# Mean nearest-neighbour distances of crystals that contain iron

The rows hold 11 crystals that contain iron. Their mean nearest-neighbour distances are calculated values, obtained with MEAM in LAMMPS. Mean atomic masses follow from the formulas. They are not results of the calculations.

```
crystal           mean nearest-neighbour distance (Å)  mean atomic mass (u)
MnFe7 (P2/m)                                   2.4760                    56
FeCo8Ni3 (P-31m)                               2.4956                    59
Fe4Co (I4/m)                                   2.4688                    56
FeNi4 (C2/m)                                   2.4860                    58
FeCoNi (C2/m)                                  2.5046                    58
Fe7Co (Im-3m)                                  2.4742                    56
Nb3Fe (Fm-3m)                                  2.7549                    84
FeCo (Cm)                                      2.4357                    57
FePd3 (Pmmm)                                   2.7167                    94
Nb6Fe7 (R-3m)                                  2.5412                    73
FeNi (CsCl type)                               2.4711                    57
```

The largest mean nearest-neighbour distance belongs to Nb3Fe (2.7549 Å), and the smallest mean nearest-neighbour distance to FeCo (2.4357 Å). Crystals with a larger mean nearest-neighbour distance tend to have a higher mean atomic mass. MnFe7 and FeCo go against this. MnFe7 has the larger mean nearest-neighbour distance (2.4760 Å against 2.4357 Å) but the lower mean atomic mass (56 u against 57 u).